What follows is a table of band gaps for 16 crystals of space group R3, computed with rev-vdW-DF2 in VASP. For the structures themselves, a prior relaxation with PBEsol was used. The column for mean atomic mass doesn't depend on the calculations at all, only on the formula.

```json
[
  {"crystal": "Lu2ScAlO6", "band gap (eV)": 4.661, "mean atomic mass (u)": 51.79},
  {"crystal": "Lu4ScAl2GaO12", "band gap (eV)": 3.891, "mean atomic mass (u)": 53.03},
  {"crystal": "Lu2AlGaO6", "band gap (eV)": 3.675, "mean atomic mass (u)": 54.26},
  {"crystal": "VBe2BO6", "band gap (eV)": 2.959, "mean atomic mass (u)": 17.58},
  {"crystal": "Mg2VBO6", "band gap (eV)": 2.917, "mean atomic mass (u)": 20.64},
  {"crystal": "ScGa2InO6", "band gap (eV)": 2.892, "mean atomic mass (u)": 39.52},
  {"crystal": "Ca2VBO6", "band gap (eV)": 2.858, "mean atomic mass (u)": 23.79},
  {"crystal": "HfTiCd2O6", "band gap (eV)": 2.505, "mean atomic mass (u)": 54.72},
  {"crystal": "VZn2BO6", "band gap (eV)": 2.281, "mean atomic mass (u)": 28.85},
  {"crystal": "VCd2BO6", "band gap (eV)": 2.137, "mean atomic mass (u)": 38.26},
  {"crystal": "Na2TiMoO6", "band gap (eV)": 2.091, "mean atomic mass (u)": 28.58},
  {"crystal": "CdCoSn2O6", "band gap (eV)": 0.000, "mean atomic mass (u)": 50.48},
  {"crystal": "CoNi3Si4", "band gap (eV)": 0.000, "mean atomic mass (u)": 43.42},
  {"crystal": "Ti3AlO6", "band gap (eV)": 0.000, "mean atomic mass (u)": 26.66},
  {"crystal": "TiAl3O6", "band gap (eV)": 0.000, "mean atomic mass (u)": 22.48},
  {"crystal": "Si7Ge", "band gap (eV)": 0.000, "mean atomic mass (u)": 33.65}
]
```

With band gap values of 2.892 eV and 2.858 eV, ScGa2InO6 and Ca2VBO6 are nearly matched, whereas their mean atomic mass comes out at 39.52 u and 23.79 u. In this table, band gap and mean atomic mass don't appear to be related in any clear way. If you take the 3 crystals that contain lutetium, their band gap averages 4.076 eV, while the rest come to 1.588 eV.